### Computed density and volume per atom for crystals that contain tungsten

The density and volume per atom of 12 crystals that contain tungsten were computed with PBE in VASP 6.6.1. The table collects the results. The mean atomic mass needs no calculation. It follows from the formula.

| crystal | structure | density (g/cm³) | volume per atom (Å³) | mean atomic mass (u) |
|---|---|---|---|---|
| W2BiN4 | I4/mmm | 12.7 | 11.81 | 90.4 |
| Al3WB2 | P-4m2 | 6.4 | 12.39 | 47.7 |
| WF | Cmcm | 12.9 | 13.01 | 101.4 |
| WSi | CsCl type | 12.2 | 14.40 | 106.0 |
| TiW3 | P-6m2 | 15.0 | 16.63 | 149.8 |
| MgW | Pm | 10.1 | 17.16 | 104.1 |
| WS2F | P6/mmm | 6.1 | 18.04 | 66.7 |
| W2Mo | Ccce | 13.5 | 18.99 | 154.5 |
| W4Si | P4/mmm | 12.8 | 19.86 | 152.7 |
| Cd7W | Fm-3m | 9.7 | 20.75 | 121.3 |
| WBi | NiAs type | 13.7 | 23.89 | 196.4 |
| WTe4 | Pm-3m | 7.7 | 29.92 | 138.8 |

The volume per atom ranges from 11.81 Å³ for W2BiN4 to 29.92 Å³ for WTe4. The volume per atom and the mean atomic mass tend to rise together. The tendency does not hold for WS2F and WSi. Although the volume per atom of WS2F is larger (18.04 Å³ against 14.40 Å³), its mean atomic mass is lower (66.7 u against 106.0 u).